For 10 films with (10-10) faces, the electron affinity, minimum direct gap and ionisation energy were calculated with PBEsol using GPAW 26.7.0, and the results are collected in the following table. Structural relaxation had already been done with r2SCAN, and the calculations use those structures.

```
crystal           crystal structure              film  electron affinity (eV)  minimum direct gap (eV)  ionisation energy (eV)
ZnSe(10-10)                wurtzite             6.9 Å                    3.86                     1.90                   5.758
KBiS2(10-10)                   R-3m             7.2 Å                    4.24                     0.16                   4.404
ZnHgS2(10-10)                P6_3mc             3.4 Å                    4.08                     1.41                   5.499
ZnO(10-10)                 wurtzite            11.4 Å                    4.96                     0.86                   5.818
HgSe(10-10)                  P3_121             6.2 Å                    4.50                     1.07                   5.566
KAlMo2O8(10-10)               P-3m1             4.9 Å                    5.87                     0.68                   6.271
MgCd5SeS5(10-10)               P31m            12.4 Å                    4.43                     1.75                   6.185
Cd3TeSe2(10-10)              P6_3mc             3.8 Å                    3.67                     1.69                   5.360
CsCdBr3(10-10)             P6_3/mmc             6.6 Å                    2.60                     3.19                   5.783
SiC(10-10)                 wurtzite  13.3 Å, H-capped                    2.21                     2.87                   4.779
```

Where the minimum direct gap is larger, the electron affinity is mostly smaller. An exception to the tendency is found in ZnO(10-10) and KBiS2(10-10), where the minimum direct gap is larger for ZnO(10-10) (0.86 eV versus 0.16 eV) while the electron affinity of ZnO(10-10) is larger (4.96 eV versus 4.24 eV).

In the comparison of MgCd5SeS5(10-10) with ZnHgS2(10-10), the tendency is broken once more. Here MgCd5SeS5(10-10) has the larger minimum direct gap of the two, at 1.75 eV against 1.41 eV, whereas its electron affinity of 4.43 eV is larger than the 4.08 eV of ZnHgS2(10-10). Of all the entries, KAlMo2O8(10-10) reaches the largest electron affinity and SiC(10-10) the smallest electron affinity, at 5.87 eV and 2.21 eV respectively.